The table below lists the minimum optical phonon frequency, Grüneisen parameter and entropy at 298 K of 8 crystals of two elements, as calculated with PBEsol in VASP 6.6.1.

```
crystal               min. optical phonon at Γ (cm⁻¹)  Grüneisen parameter at 300 K  entropy at 298 K (J/(K·mol of atoms))
Al2Au (antifluorite)                            229.1                          1.66                                     30
Au3Pd (Cu3Au type)                               96.2                          2.78                                     43
CaGe (Cmcm)                                      93.2                          1.39                                     35
SrAs (P-62m)                                     87.5                          1.27                                     40
CaGa (Cmcm)                                     110.2                          1.04                                     39
CoSe2 (Pnnm)                                    120.4                          1.46                                     31
RuSe2 (Pa-3)                                    135.0                          1.53                                     27
Ir2P (antifluorite)                             184.5                          2.45                                     30
```

The table shows a tendency for the entropy at 298 K to decrease as the minimum optical phonon frequency increases, though not without exceptions. Al2Au and RuSe2 form an exception: the higher minimum optical phonon frequency belongs to Al2Au (229.1 cm⁻¹, compared with 135.0 cm⁻¹), whereas its entropy at 298 K (30 J/(K·mol of atoms)) is higher than that of RuSe2 (27 J/(K·mol of atoms)).